### Data set of arsenic-doped crystals that contain sulfur: substitution energy, distance to the site's neighbours and change in volume per atom

Each row of the table is one of 13 arsenic-doped crystals that contain sulfur, and the columns give its substitution energy, distance to the site's neighbours and change in volume per atom. The numbers were calculated in UPET with PET-OMAD-S.

```
crystal     crystal structure                      defect  substitution energy (eV)  mean distance to neighbours (Å)  change in volume (%)
CdHgS2                   P3m1  As-doped, cell of 36 atoms                      1.40                           2.5335                   0.6
TaAgS3                   Cmcm  As-doped, cell of 30 atoms                      1.55                           2.5259                   0.8
ZnS                    P6_3mc  As-doped, cell of 36 atoms                      2.46                           2.3594                   1.0
ReMoTe2S2                Imm2  As-doped, cell of 24 atoms                      0.67                           2.6289                  −0.8
PbS                 rock salt  As-doped, cell of 32 atoms                      1.39                           2.9329                   0.2
Pb3Se2S                I4/mmm  As-doped, cell of 30 atoms                      1.24                           2.9403                  −0.6
Pb2SeS                   R-3m  As-doped, cell of 28 atoms                      1.30                           2.9405                   0.1
Hg2TeS                    R3m  As-doped, cell of 28 atoms                      0.73                           2.5463                  −1.9
Ge4Te2SeS                  Pm  As-doped, cell of 32 atoms                      0.57                           2.7585                  −0.7
Cu2GeTeS2                Imm2  As-doped, cell of 30 atoms                      1.11                           2.3583                   0.8
HfSnTe2S2                Imma  As-doped, cell of 24 atoms                      0.98                           2.6723                  −2.1
Re3MoTe4S4                R3m  As-doped, cell of 24 atoms                      0.46                           2.6220                  −1.1
PbS2                   I4/mcm  As-doped, cell of 24 atoms                      0.68                           2.2536                   0.7
```

As a rule, the change in volume per atom is larger where the substitution energy is higher. This is a tendency, not a strict law. As-doped Pb3Se2S and As-doped PbS2 go against this tendency. As-doped Pb3Se2S has the higher substitution energy of the two (1.24 eV against 0.68 eV), yet its change in volume per atom (−0.6 %) is smaller than that of As-doped PbS2 (0.7 %). As-doped ZnS has the highest substitution energy in the table, at 2.46 eV. The lowest substitution energy belongs to As-doped Re3MoTe4S4, at 0.46 eV.

All defects are neutral, and their energies refer to atoms exchanged with the pure elements.